The table lists the maximum gap near the Fermi level and substitution energy of 17 point defects in crystals that contain indium, calculated with r2SCAN in VASP 6.6.1.

```
crystal,crystal structure,defect,max. gap near the Fermi level (eV),substitution energy (eV)
Ba3In2SeO5,P4/mmm,"P-doped, cell of 44 atoms",0.258,3.22
GaInO3,P6_3/mmc,"Al-doped, cell of 40 atoms",2.298,-2.88
GaInSe2,–,"Pb-doped, sheet, cell of 32 atoms",0.708,1.36
GaInP2,Cm,"As-doped, cell of 36 atoms",0.787,0.09
InN,wurtzite,"Ta-doped, cell of 36 atoms",0.268,-1.73
InTlSe2,I4/mcm,"Sn-doped, cell of 32 atoms",0.669,1.41
Al2GaInSb4,Amm2,"Cd-doped, cell of 32 atoms",0.661,0.52
GaInAs2,R3m,"Cd-doped, cell of 28 atoms",0.230,0.90
AlGa2In5Sb8,Amm2,"Mg-doped, cell of 32 atoms",0.256,0.04
Sc5InN6,Cmmm,"Ti-doped, cell of 24 atoms",0.460,0.78
InAlN2,P3m1,"Sn-doped, cell of 36 atoms",0.532,1.25
ScAl2In3N6,P31m,"Hg-doped, cell of 36 atoms",1.163,3.81
In3AsP2,Pmm2,"Sb-doped, cell of 24 atoms",0.468,0.57
AlInSbP,P3m1,"Pb-doped, cell of 36 atoms",0.312,1.37
Ga5InP6,P3m1,"Cd-doped, cell of 36 atoms",1.173,1.40
ScInN2,Pmn2_1,"C-doped, cell of 32 atoms",0.997,4.15
AlInAsP,P3m1,"Ga-doped, cell of 36 atoms",1.160,0.42
```

The maximum gap near the Fermi level ranges from 0.230 eV for Cd-doped GaInAs2 to 2.298 eV for Al-doped GaInO3. The maximum gap near the Fermi level and the substitution energy of these crystals do not appear to be related in any systematic way. With maximum gap near the Fermi level values of 1.163 eV and 1.160 eV, Hg-doped ScAl2In3N6 and Ga-doped AlInAsP are close in this respect. Their substitution energy, however, is 3.81 eV and 0.42 eV respectively.

Only neutral defects are treated here, and the energies assume exchange of atoms with the pure elements.